# Calculated electron affinity, band gap and ionisation energy of single layers

Below, 9 single layers are compared by their electron affinity, band gap and ionisation energy, each calculated with LDA as implemented in SIESTA. The structures used here come from a prior relaxation with r2SCAN+D3(BJ).

```
crystal     electron affinity (eV)  band gap (eV)  ionisation energy (eV)
CuI                           2.30           2.59                     4.9
CrGeTe3                       4.83           0.37                     5.2
InTe                          4.01           1.46                     5.5
Sb2S3                         4.48           1.17                     5.7
ZrHf2TiSe8                    5.56           0.22                     5.8
Zr2HfTiSe8                    5.62           0.17                     5.8
Pt2Se3S                       4.73           1.39                     6.1
Zr2HfSnS8                     5.80           0.78                     6.6
GaTeCl                        4.28           2.41                     6.7
```

At one end of the range sits CuI, with a band gap of 2.59 eV. At the other end is Zr2HfTiSe8, with 0.17 eV. In this set the band gap and the electron affinity pull in opposite directions: where the band gap is larger, the electron affinity is mostly smaller. Zr2HfSnS8 does not fit this tendency: its band gap is larger than that of ZrHf2TiSe8 (0.78 eV against 0.22 eV), yet its electron affinity is larger (5.80 eV against 5.56 eV). The 3 crystals that contain zirconium have a mean band gap of 0.39 eV, compared with 1.56 eV for the rest.